**Calculated minimum direct gaps of crystals of space group R32**

This table collects calculated minimum direct gaps for 11 crystals of space group R32, obtained with G0W0@PBE in VASP 6.6.1. A prior relaxation with PBEsol provided the crystal structures for these calculations. Unlike the other columns, the mean atomic mass comes directly from the formula, not from the calculations.

| crystal | minimum direct gap (eV) | mean atomic mass (u) |
|---|---|---|
| MgSiO3 | 8.07 | 20.08 |
| ScAlO3 | 7.09 | 23.99 |
| AlGaO3 | 6.48 | 28.94 |
| YScO3 | 6.44 | 36.37 |
| LaScAl2O6 | 6.15 | 33.38 |
| ScGaO3 | 5.74 | 32.54 |
| KTa2AgO6 | 3.46 | 60.49 |
| GaInO3 | 3.28 | 46.51 |
| Ta2CuAgO6 | 1.52 | 62.93 |
| GaInS3 | 1.35 | 56.14 |
| NaLiBi2O6 | 1.25 | 54.39 |

- Of all entries, MgSiO3 has the largest minimum direct gap, 8.07 eV, and NaLiBi2O6 the smallest, 1.25 eV.
- In this table, the minimum direct gap tends to fall as the mean atomic mass rises.
- Against this tendency, YScO3 combines a higher mean atomic mass than ScGaO3 (36.37 u against 32.54 u) with a minimum direct gap that is larger (6.44 eV against 5.74 eV).
- Another counterexample is found in KTa2AgO6 and NaLiBi2O6. With 60.49 u, KTa2AgO6 has a higher mean atomic mass than NaLiBi2O6 with 54.39 u, while its minimum direct gap (3.46 eV) is larger than that of NaLiBi2O6 (1.25 eV).
- The mean minimum direct gap is 6.36 eV among the 4 crystals that contain scandium and 3.63 eV among the others.